# Band gap on the k-point mesh and volume per atom, crystals that contain nickel

The table lists band gap on the k-point mesh and volume per atom for 10 crystals that contain nickel, calculated with PBE+U in VASP. Zero stands for any gap under 0.1 eV. The mean atomic mass is fixed by the formula and is not a result of the runs.

```
crystal	gap on the k-point mesh (eV)	mean atomic mass (u)	volume per atom (Å³)
Gd3CoNi (C2/m)	0.00	117.88	23.20
GdNi3Sn6 (Pmmn)	0.00	104.56	20.96
EuGaNi2 (Pnma)	0.00	84.77	17.86
Cs2LiNi3F12 (C2/m)	1.14	37.60	14.73
NdEu2Ni13B2 (P6/mmm)	0.00	68.49	13.36
CrNi2P2O9 (Iba2)	0.81	26.81	12.82
SrNi2B2O6 (I4/mcm)	1.73	29.33	12.68
GdNi10Si2 (Immm)	0.00	61.57	12.08
ZnCr3NiO8 (Cmc2_1)	0.63	31.39	10.84
GaNiBO4 (Pnma)	3.82	29.03	9.35
```

SrNi2B2O6 and GaNiBO4 have nearly equal mean atomic mass (29.33 u, 29.03 u) but clearly different band gap on the k-point mesh (1.73 eV, 3.82 eV). Crystals with a higher mean atomic mass mostly have a smaller band gap on the k-point mesh, with some exceptions. One exception: the mean atomic mass of SrNi2B2O6 is higher than that of CrNi2P2O9, 29.33 u against 26.81 u, yet its band gap on the k-point mesh, 1.73 eV, is larger than 0.81 eV. The 4 crystals that contain oxygen have a mean band gap on the k-point mesh of 1.75 eV, the rest 0.19 eV.